## Results for crystals that contain molybdenum: densities

The values below are densities of 13 crystals that contain molybdenum, computed with r2SCAN as implemented in the unnamed code. Mean atomic masses are taken from the formulas, while all other values are calculated.

\begin{tabular}{lrrr}
\hline
crystal & structure & density (g/cm³) & mean atomic mass (u) \\
\hline
Ta2ZnMo & Heusler & 13.243 & 130.8 \\
TiVIrMo & F-43m & 11.139 & 96.7 \\
Nb2Mo3 & C2/m & 9.562 & 94.7 \\
TaNbMo2As8 & Pm & 8.393 & 88.8 \\
Ti3Cu7Mo3 & R3m & 8.335 & 67.4 \\
WMoSi4 & C2/m & 8.107 & 65.4 \\
WMo7N8 & P-6m2 & 10.031 & 60.5 \\
ZrHfTi2MoN5 & Cm & 8.283 & 53.1 \\
TiMoC & I4\_1md & 6.686 & 51.9 \\
CrMo3N4 & P-6m2 & 8.655 & 49.5 \\
TiMoN2 & R3m & 5.939 & 43.0 \\
ZrTi6MoS16 & Immm & 3.426 & 41.1 \\
WMoB8 & Pmmn & 7.142 & 36.6 \\
\hline
\end{tabular}

Crystals with a higher density mostly have a higher mean atomic mass as well, though not without exception. The tendency does not hold for CrMo3N4 and WMoSi4. With 8.655 g/cm³ against 8.107 g/cm³, CrMo3N4 leads in density, while its mean atomic mass of 49.5 u is lower than the 65.4 u of WMoSi4. Density is mean atomic mass divided by volume per atom. For WMoSi4 the volume per atom is 13.4 Å³, for CrMo3N4 it is 9.5 Å³. This larger volume more than offsets the heavier atoms of WMoSi4, which makes WMoSi4 the less dense crystal. Of all entries, Ta2ZnMo has the highest density, 13.243 g/cm³, and ZrTi6MoS16 the lowest, 3.426 g/cm³.

These calculations do not show whether all of these crystals can be made, and some exist only on paper.